Maximum shift of a host atom, outward shift of the neighbours and density of states near the Fermi level of cobalt vacancies

The 10 cobalt vacancies in the table are listed with their maximum shift of a host atom, outward shift of the neighbours and density of states near the Fermi level. These were obtained from calculations with PBE in VASP.

<table>
<tr><th>crystal</th><th>crystal structure</th><th>defect</th><th>max. shift of a host atom (Å)</th><th>mean outward shift of neighbours (Å)</th><th>DOS within 0.4 eV of the Fermi level (states/eV per atom)</th></tr>
<tr><td>CoPd</td><td>R-3m</td><td>Co vacancy, cell of 31 atoms</td><td>0.1</td><td>0.018</td><td>1.3</td></tr>
<tr><td>CoPd3</td><td>Cu3Au type</td><td>Co vacancy, cell of 31 atoms</td><td>0.0</td><td>0.002</td><td>1.4</td></tr>
<tr><td>CoIr</td><td>R-3m</td><td>Co vacancy, −1.5% biaxial strain in the (0001) plane, cell of 31 atoms</td><td>0.0</td><td>-0.009</td><td>1.4</td></tr>
<tr><td>Fe2Co2NiPt</td><td>P4mm</td><td>Co vacancy (13-fold site), cell of 23 atoms</td><td>0.1</td><td>-0.048</td><td>0.9</td></tr>
<tr><td>Al3Co2Ni</td><td>P-3m1</td><td>Co vacancy, cell of 35 atoms</td><td>0.1</td><td>-0.056</td><td>0.5</td></tr>
<tr><td>NbCo2</td><td>cubic Laves</td><td>Co vacancy, cell of 23 atoms</td><td>0.1</td><td>-0.059</td><td>1.6</td></tr>
<tr><td>AlCo</td><td>CsCl type</td><td>Co vacancy, cell of 31 atoms</td><td>0.1</td><td>-0.062</td><td>0.5</td></tr>
<tr><td>Co3NiSi8</td><td>Pmmm</td><td>Co vacancy (site 2 of 2), cell of 23 atoms</td><td>0.1</td><td>-0.076</td><td>0.3</td></tr>
<tr><td>CoNiSi4</td><td>I4_1/amd</td><td>Co vacancy, cell of 23 atoms</td><td>0.1</td><td>-0.080</td><td>0.3</td></tr>
<tr><td>HfCo2Si2</td><td>I4/mmm</td><td>Co vacancy, −1.5% biaxial strain in the (001) plane, cell of 24 atoms</td><td>0.2</td><td>-0.249</td><td>0.6</td></tr>
</table>

A larger outward shift of the neighbours generally goes with a smaller maximum shift of a host atom. Compare the Co vacancy in CoPd with the Co vacancy in CoIr: the outward shift of the neighbours is 0.018 Å and -0.009 Å, so the Co vacancy in CoPd has the larger outward shift of the neighbours. The maximum shift of a host atom of the Co vacancy in CoPd (0.1 Å) is nevertheless larger than that of the Co vacancy in CoIr (0.0 Å). Highest value of outward shift of the neighbours: the Co vacancy in CoPd, 0.018 Å. Lowest value: the Co vacancy in HfCo2Si2, -0.249 Å.